For 9 crystals of space group P-4m2, band gaps were computed with ABINIT 10.8.3 at the revPBE level and are collected below. Geometry relaxation had been carried out with PBEsol before these calculations. Mean atomic mass is derived from composition, not from the calculations.

| crystal | band gap (eV) | mean atomic mass (u) |
|---|---|---|
| Co2NCl | 0.000 | 42 |
| Co2IN | 0.000 | 65 |
| Ga2SbAs | 0.000 | 84 |
| Si2GeC | 0.000 | 35 |
| In2AsP | 0.224 | 84 |
| SiGe3 | 0.339 | 61 |
| LuTaO4 | 1.975 | 70 |
| Y2TaNbO8 | 1.997 | 48 |
| Mg4Te3Se | 2.364 | 70 |

No clear relation between mean atomic mass and band gap is apparent in this table.